## A table of mean nearest-neighbour distance, Fermi velocity and density of states near the Fermi level for crystals of three elements

Here we look at 12 crystals of three elements. For each of them the table gives the mean nearest-neighbour distance, Fermi velocity and density of states near the Fermi level, calculated with PBEsol in VASP.

| crystal | mean nearest-neighbour distance (Å) | mean Fermi velocity (×10⁵ m/s) | DOS within 0.2 eV of the Fermi level (states/eV per atom) |
|---|---|---|---|
| ZrTiSi2 (Pmmm) | 2.70 | 4.67 | 0.51 |
| Y2ZrNb (Pmm2) | 3.07 | 2.48 | 1.20 |
| TiZn2Pd (Heusler) | 2.64 | 3.11 | 0.51 |
| LuScTe2 (R-3m) | 2.93 | 5.57 | 0.66 |
| AgInTe2 (P4/mmm) | 2.95 | 8.18 | 0.43 |
| TiNi2Ag (Heusler) | 2.57 | 3.40 | 0.94 |
| Ti2AlGa (P4/mmm) | 2.77 | 3.53 | 0.79 |
| InFeMo (I4mm) | 2.57 | 2.76 | 0.86 |
| HfNbC (R3m) | 2.19 | 3.91 | 0.64 |
| AlPt2Mo (Pmm2) | 2.69 | 3.62 | 0.56 |
| NbGe2B (R3m) | 2.37 | 6.59 | 0.33 |
| TlNiSb2 (P-4m2) | 2.56 | 4.61 | 0.42 |

If we compare the Fermi velocity with the density of states near the Fermi level, we see a general tendency for a higher Fermi velocity to come with a lower density of states near the Fermi level. An exception is LuScTe2. Its Fermi velocity (5.57 ×10⁵ m/s) is higher than that of TiZn2Pd (3.11 ×10⁵ m/s), while its density of states near the Fermi level (0.66 states/eV per atom) is higher than that of TiZn2Pd (0.51 states/eV per atom). Among the crystals in the table, Y2ZrNb has the highest density of states near the Fermi level (1.20 states/eV per atom), and NbGe2B has the lowest density of states near the Fermi level (0.33 states/eV per atom).